The table lists 10 crystals that contain gallium. For each one it gives the band gap, mean nearest-neighbour distance and density of states near the Fermi level. All values were calculated with PBE in VASP 6.6.1.

| crystal | structure | band gap (eV) | mean nearest-neighbour distance (Å) | DOS within 0.2 eV of the Fermi level (states/eV per atom) |
|---|---|---|---|---|
| ZrGa | WC type | 0.000 | 2.986 | 1.218 |
| GaPt6As | P4/mmm | 0.000 | 2.786 | 0.715 |
| Ti6GaBSb | P-6 | 0.000 | 2.546 | 0.683 |
| GaNi5Hg4 | P4/m | 0.000 | 2.595 | 0.605 |
| GaAlAs2 | P4/mmm | 0.000 | 2.672 | 0.527 |
| AlGa | CsCl type | 0.000 | 2.852 | 0.431 |
| Ga2PCl | R-3m | 0.000 | 2.659 | 0.337 |
| LiGa2AgSi2 | P-3m1 | 0.000 | 2.578 | 0.208 |
| Lu2Ga2SbAsP2 | Pmm2 | 0.000 | 2.546 | 0.159 |
| Ga5AsN4 | I-4m2 | 0.000 | 2.044 | 0.094 |

At the top for mean nearest-neighbour distance stands ZrGa, with 2.986 Å. At the bottom stands Ga5AsN4, with 2.044 Å. In most cases, the crystal with the higher density of states near the Fermi level also has the larger mean nearest-neighbour distance. The tendency does not hold for Ti6GaBSb and Ga2PCl. With 0.683 states/eV per atom against 0.337 states/eV per atom, Ti6GaBSb has the higher density of states near the Fermi level, but with 2.546 Å against 2.659 Å, its mean nearest-neighbour distance is smaller.